Notes on birefringence, elastic constant C12, elastic constant C11 and shear modulus in crystals of three elements

Below are 17 crystals of three elements with their birefringence, elastic constant C12, elastic constant C11 and shear modulus. All values were calculated in Quantum ESPRESSO 7.5 at the PBE level.

```
crystal         structure  birefringence, extraordinary less ordinary index  C12 (GPa)  C11 (GPa)  shear modulus (GPa)
LiPbI3   cubic perovskite                                             0.000       4.10         37                  5.1
CsTlI2              P-3m1                                            -0.037       8.48         14                  4.5
CsTlBr2             P-3m1                                            -0.003      10.11         17                  5.3
LaIO               P4/nmm                                            -0.265      16.98         87                 10.2
Sc2CdS4               I-4                                             0.020      19.56         29                  9.3
KCdF3    cubic perovskite                                             0.000      30.54        105                 20.8
KMgF3    cubic perovskite                                             0.000      38.70        123                 43.1
AlBN2               P-4m2                                             0.005      41.64        541                176.7
BaSrF4             P4/mmm                                             0.003      41.87         92                 26.8
RbMgF3   cubic perovskite                                             0.000      41.93        110                 41.1
SrCaF4             P4/mmm                                             0.000      56.04        113                 33.3
Mg4HfN4             P-43m                                             0.000      77.37        233                 73.7
B4P3N               P-43m                                             0.000      84.97        388                182.2
Si5PbC6              P31m                                             0.066      93.50        414                153.7
Si5SnC6              P3m1                                             0.085      95.71        417                155.1
YAlN2                R-3m                                             0.039     133.69        328                 86.5
ScAl5N6                R3                                             0.061     136.71        326                 96.0
```

Of all entries, Si5SnC6 shows the highest birefringence (0.085) and LaIO the lowest (-0.265). Where the elastic constant C12 is higher, the birefringence tends to be higher as well. SrCaF4 goes against this: its elastic constant C12 is higher than that of Sc2CdS4 (56.04 GPa against 19.56 GPa), yet its birefringence of 0.000 is lower than the 0.020 of Sc2CdS4. B4P3N and AlBN2 likewise break the pattern. Although the elastic constant C12 of B4P3N is higher (84.97 GPa against 41.64 GPa), its birefringence is lower (0.000 against 0.005). The 3 crystals that contain iodine have a mean birefringence of -0.101, the others one of 0.020.